## Calculated Poisson's ratio, transverse speed of sound and longitudinal speed of sound of crystals that contain platinum

We look at the Poisson's ratio, transverse speed of sound and longitudinal speed of sound of 7 crystals that contain platinum. The numbers are calculated, not measured. The method is MACE-MPA-0, and the program is MACE.

```
crystal	structure	Poisson's ratio	transverse speed of sound (km/s)	longitudinal speed of sound (km/s)
Al3Cu4AgPt2	Cm	0.35	2.1	4.284
MnFeNi9Pt	P4mm	0.29	3.1	5.769
Al2Pt	antifluorite	0.36	2.2	4.586
Pd3PtSi2Ge2	Pm	0.33	2.3	4.567
AlPtRu	Cmcm	0.37	2.3	5.000
PdPtTe4	Pca2_1	0.34	1.6	3.323
CoPt3Si3Ge	Pm	0.33	2.4	4.864
```

Crystals with a higher transverse speed of sound mostly have a higher longitudinal speed of sound as well. This is a tendency, not a strict rule. An exception appears with Pd3PtSi2Ge2 and Al2Pt. Of the two, Pd3PtSi2Ge2 has the higher transverse speed of sound: 2.3 km/s versus 2.2 km/s. Its longitudinal speed of sound, however, is lower: 4.567 km/s versus 4.586 km/s. MnFeNi9Pt has the highest transverse speed of sound here, 3.1 km/s. PdPtTe4 has the lowest, 1.6 km/s.